### Density of states at the Fermi level and volume per atom for a set of crystals of three elements

Below are density of states at the Fermi level and volume per atom for 9 crystals of three elements, as obtained from calculations with LDA in SIESTA 5.4.2.

```
crystal	structure	DOS at the Fermi level (states/eV per atom)	volume per atom (Å³)
Si4Ge3C	P-43m	0.041	17.779
BaNi2As2	I4/mmm	0.744	18.761
CuPH4	Cmmm	0.145	7.740
WAsI	P-6m2	0.800	20.709
Si2GeC	R3m	0.215	14.653
Cd3Pd3Sb2	Pm	0.379	18.697
NbMoS4	P-6m2	0.431	17.435
CdSiN2	P-6m2	0.391	13.732
Cs2CuCl4	I4/mmm	0.490	27.255
```

The density of states at the Fermi level ranges from 0.041 states/eV per atom for Si4Ge3C to 0.800 states/eV per atom for WAsI. Volume per atom and density of states at the Fermi level tend to move together here. Crystals with a larger volume per atom mostly show a higher density of states at the Fermi level.

Si4Ge3C and CdSiN2 do not follow this tendency. Si4Ge3C has the larger volume per atom (17.779 Å³ against 13.732 Å³), but its density of states at the Fermi level is lower (0.041 states/eV per atom against 0.391 states/eV per atom). Likewise, Cd3Pd3Sb2 has a larger volume per atom than NbMoS4 (18.697 Å³ against 17.435 Å³) and yet a density of states at the Fermi level that is lower (0.379 states/eV per atom against 0.431 states/eV per atom).